Listed below are 13 crystals of space group R3m. For each, the elastic constant C11, volume per atom and density were obtained by calculation with vdW-DF-cx in SIESTA.

```
crystal,C11 (GPa),volume per atom (Å³),density (g/cm³)
ZnGeN2,275,11.81,5.83
WS2,249,17.67,7.77
Al2PN,164,15.32,2.68
GePbSeS,103,24.54,6.61
MgZn4Se2S3,101,22.06,4.06
GaInS2,87,24.06,4.29
MgHgS2,82,24.60,4.88
GaIn3Sb2As2,77,30.82,5.44
Mg2PCl,69,25.80,1.85
Hg2PI,66,31.41,7.39
Mg2PBr,63,27.92,2.37
InSe,63,29.78,5.40
Mg2PI,61,30.52,2.81
```

A higher elastic constant C11 goes, as a rule, with a smaller volume per atom. Of GaIn3Sb2As2 and Mg2PBr, it is GaIn3Sb2As2 that has the higher elastic constant C11 (77 GPa, against 63 GPa for Mg2PBr). Its volume per atom, however, is larger: 30.82 Å³ against 27.92 Å³. The tendency is also violated by Hg2PI relative to Mg2PI. With 66 GPa, the elastic constant C11 of Hg2PI is higher than the 61 GPa of Mg2PI, whereas the volume per atom of Hg2PI is larger, at 31.41 Å³ against 30.52 Å³.

It should be kept in mind that these calculations say nothing about whether all of the crystals can be made. Several of them exist only on paper.